### On the bulk modulus, elastic constant C44 and lattice parameter a of crystals of space group P-4m2

The following table gives the bulk modulus, elastic constant C44 and lattice parameter a of 9 crystals of space group P-4m2. Every value in it was calculated with r2SCAN in GPAW 26.7.0.

| crystal | bulk modulus (GPa) | C44 (GPa) | a (Å) |
|---|---|---|---|
| GaAgTe2 | 47.23 | 23.26 | 4.324 |
| TlCuTe2 | 44.17 | 24.17 | 4.469 |
| HgZnTe2 | 44.52 | 25.80 | 4.463 |
| TlCuS2 | 65.00 | 29.94 | 3.998 |
| Al3CuAs2Te2 | 66.07 | 43.45 | 4.123 |
| Al3CuAs2Se2 | 73.99 | 46.59 | 3.979 |
| Al3CuAs2S2 | 81.16 | 50.84 | 3.895 |
| SiGe3 | 78.72 | 71.14 | 3.972 |
| GaBP2 | 121.14 | 95.46 | 3.499 |

The bulk modulus ranges from 44.17 GPa for TlCuTe2 up to 121.14 GPa for GaBP2. Where the bulk modulus is higher, the lattice parameter a is mostly smaller. I would point to Al3CuAs2Te2 and TlCuS2 as a case that goes against this. Although Al3CuAs2Te2 has the higher bulk modulus (66.07 GPa, compared with 65.00 GPa), its lattice parameter a (4.123 Å) is larger than that of TlCuS2 (3.998 Å).